I ran MS2 calculations in VASP 6.6.1 on 6 crystals of space group Pm that contain oxygen to get their band gaps. The table gives the results. Before these calculations I relaxed the structures with PBE. I did not calculate the mean atomic mass. It comes from the chemical formula alone.

```
crystal,mean atomic mass (u),band gap (eV)
Mn3RuO8,32.82,0.00
Mg2AlGaIn2O8,35.92,2.36
La2YAlO6,48.97,3.39
La2YScO6,50.77,3.62
WSnO5,54.65,0.73
La2LuYO6,63.77,4.15
```

Where the mean atomic mass is higher, the band gap tends to be larger too, with some exceptions. An exception I find is WSnO5, whose mean atomic mass (54.65 u) is higher than that of La2YAlO6 (48.97 u) while its band gap (0.73 eV) is smaller than that of La2YAlO6 (3.39 eV).

La2LuYO6 has the largest band gap in the table, 4.15 eV, and Mn3RuO8 the smallest, 0.00 eV. Mean band gap: 3.72 eV over the 3 crystals that contain lanthanum, 1.03 eV over the rest.